We calculated the band gaps of 13 crystals that contain lutetium with HSE06, using VASP 6.6.1, and collected the results in the table below. The crystal structures were relaxed beforehand with PBEsol. No calculation was needed for the mean atomic mass. It is fixed by each formula.

| crystal | band gap (eV) | mean atomic mass (u) |
|---|---|---|
| LuScAl2O6 (P-3m1) | 5.682 | 37 |
| Lu2O3 (P-3m1) | 5.595 | 80 |
| Lu2YScO6 (R32) | 5.100 | 58 |
| LuY2ScO6 (P-6m2) | 4.875 | 49 |
| Lu2ScAlO6 (P-6m2) | 4.851 | 52 |
| La2LuAlO6 (Pm) | 4.827 | 58 |
| LaLuO3 (P6_3/mmc) | 4.767 | 72 |
| Lu2Sn2O7 (Fd-3m) | 4.368 | 64 |
| LuScAl2O6 (P-6m2) | 4.304 | 37 |
| LuCuIN (P3m1) | 2.300 | 95 |
| Lu3InN4 (P4/mmm) | 1.537 | 87 |
| LuPdSb (half-Heusler) | 0.428 | 134 |
| LuNiBi (half-Heusler) | 0.214 | 148 |

By band gap, LuScAl2O6 (P-3m1) comes out on top with 5.682 eV and LuNiBi at the bottom with 0.214 eV. On the whole, the band gap drops as the mean atomic mass rises, though not in every case. Lu2O3 and LuScAl2O6 (P-6m2) are an exception. Lu2O3 has a higher mean atomic mass than LuScAl2O6 (P-6m2) (80 u and 37 u), but a larger band gap (5.595 eV and 4.304 eV). The mean band gap is 4.930 eV among the 9 crystals that contain oxygen and 1.120 eV among the others.